The table below lists the distance to the site's neighbours and change in volume per atom of 8 point defects in crystals that contain germanium, all calculated with SevenNet-0 in SevenNet.

```
crystal   crystal structure                                             defect  mean distance to neighbours (Å)  change in volume (%)
Ge                 P4_32_12                         Al-doped, cell of 24 atoms                           2.6405                  −1.4
SrPd2Ge2             I4/mmm                         La-doped, cell of 25 atoms                           3.4329                  −0.9
SiGeSn2                Pmm2  6.25% As, +0.5% biaxial strain in the (001) plane                           2.6315                  −0.8
Si3Ge2                 R-3m                          P-doped, cell of 30 atoms                           2.3918                  −0.8
CoGe                  P2_13                                           6.25% Cu                           2.7108                   0.8
Si13Ge3                  Pm                                           7.69% Ga                           2.4254                   1.2
GeO2                 P3_221                                            16.7% N                           1.8437                   3.2
Ge3N4                P6_3/m                                           16.7% Ag                           2.0947                   3.3
```

The largest change in volume per atom in the table belongs to Ge3N4 with 16.7% Ag (3.3 %), the smallest to Al-doped Ge (−1.4 %). On the whole, the change in volume per atom is smaller where the distance to the site's neighbours is larger.

CoGe with 6.25% Cu and SiGeSn2 with 6.25% As go against this trend. CoGe with 6.25% Cu has the larger distance to the site's neighbours of the two (2.7108 Å against 2.6315 Å), yet its change in volume per atom, 0.8 %, is larger than that of SiGeSn2 with 6.25% As, −0.8 %. Although the distance to the site's neighbours is almost equal for P-doped Si3Ge2 (2.3918 Å) and Si13Ge3 with 7.69% Ga (2.4254 Å), the change in volume per atom differs markedly, −0.8 % against 1.2 %.